# Computed density and volume per atom for a set of crystals of space group P-3m1 that contain carbon

The density and volume per atom given below for 10 crystals of space group P-3m1 that contain carbon were obtained from PBE calculations performed with VASP. The mean atomic mass requires no calculation, being determined by the composition of each crystal. With PBE, volumes typically come out slightly larger than in experiment, and densities therefore slightly smaller.

| crystal | mean atomic mass (u) | density (g/cm³) | volume per atom (Å³) |
|---|---|---|---|
| C3N2 | 12.8 | 3.7 | 5.7 |
| Al3C2 | 21.0 | 3.0 | 11.5 |
| Ga2C3 | 35.1 | 5.1 | 11.4 |
| Ti5WC6 | 41.3 | 6.7 | 10.2 |
| Y2CF2 | 45.6 | 5.0 | 15.0 |
| SnC2 | 47.6 | 3.8 | 20.6 |
| TaMo2C3 | 68.1 | 10.6 | 10.7 |
| In3C2 | 73.7 | 6.5 | 18.9 |
| TiW2C3 | 75.3 | 12.1 | 10.4 |
| Sn4C | 97.4 | 7.1 | 22.8 |

On the whole, the mean atomic mass tends to be higher where the density is higher. A comparison of Ga2C3 and SnC2 runs against this tendency. Ga2C3 has the higher density of the two (5.1 g/cm³ against 3.8 g/cm³), while its mean atomic mass (35.1 u) is lower than that of SnC2 (47.6 u).

The volume per atom is 20.6 Å³ for SnC2 and 11.4 Å³ for Ga2C3. This difference outweighs the heavier atoms of SnC2, which is why SnC2 is the less dense crystal, density being the ratio of mean atomic mass to volume per atom. Across the table, the density is highest for TiW2C3 (12.1 g/cm³) and lowest for Al3C2 (3.0 g/cm³).